Data for sheets that contain cadmium: layer spacing and mean nearest-neighbour distance

Calculations with MACE-MPA-0+D3(BJ) in MACE 0.3.16 were performed for 7 sheets that contain cadmium, and the resulting layer spacing and mean nearest-neighbour distance are collected in the table below.

| crystal | form | layer spacing (Å) | mean nearest-neighbour distance (Å) |
|---|---|---|---|
| CdBr2 | 5 layers | 6.206 | 2.799 |
| Cd2AsPSe6 | 2 layers | 6.710 | 2.385 |
| CdPbTe2 | 2 layers | 8.022 | 2.900 |
| CdCl2 | 3 layers | 5.794 | 2.663 |
| CdPbI4 | 2 layers | 6.795 | 3.067 |
| CdI2 | turned 180°, I over a deeper I | 6.772 | 3.007 |
| ZnCdCl4 | 2 layers | 5.782 | 2.519 |

For most entries, a larger mean nearest-neighbour distance is accompanied by a larger layer spacing. CdCl2 and Cd2AsPSe6 run against this tendency. Although CdCl2 has the larger mean nearest-neighbour distance (2.663 Å, compared with 2.385 Å for Cd2AsPSe6), its layer spacing of 5.794 Å is smaller than the 6.710 Å of Cd2AsPSe6. CdPbI4 is found to have the largest mean nearest-neighbour distance in the table (3.067 Å), while Cd2AsPSe6 has the smallest (2.385 Å).